# Data on point defects in crystals that contain hafnium: gap between filled and empty levels and change in volume per atom

For 14 point defects in crystals that contain hafnium, the gap between filled and empty levels and change in volume per atom were calculated with PBE using VASP 6.6.1, and the results are given below.

```
crystal,crystal structure,defect,gap between filled and empty levels (eV),change in volume (%)
HfTiSn2S8,C2/m,"Br-doped, cell of 24 atoms",0.0,2.63
HfSiC2,R3m,"7.14% P, +2.25% biaxial strain in the (0001) plane",0.0,2.39
HfGeO4,Cmmm,6.25% N,0.6,0.73
ZrHfSi2O8,I-4m2,4.17% N,0.7,0.64
Hf3Si3N8,R-3m,"O-doped, cell of 28 atoms",0.0,0.23
HfSiO4,I4_1/amd,12.5% Nb,1.2,-0.08
Ba3HfTi2O9,Pmm2,"V-doped, cell of 30 atoms",0.1,-0.31
ZrHf3O8,P-4m2,"Ti-doped, cell of 48 atoms",3.3,-0.64
HfC,zinc blende,"Al-doped, cell of 32 atoms",0.0,-1.44
HfPdSi,Pnma,25% Ta,0.0,-1.82
Hf2Si2SeS,P4mm,"C-doped, cell of 24 atoms",0.0,-1.84
Ba2HfS4,I4/mmm,25% La,0.0,-2.77
Li6Hf2O7,C2/c,"Ti-doped, cell of 30 atoms",3.2,-2.86
ZrHfO4,Cmmm,"Si-doped, cell of 24 atoms",3.0,-4.67
```

Br-doped HfTiSn2S8 has the largest change in volume per atom, 2.63 %, while Si-doped ZrHfO4 has the smallest, −4.67 %. Here the gap between filled and empty levels shows no consistent relation to the change in volume per atom.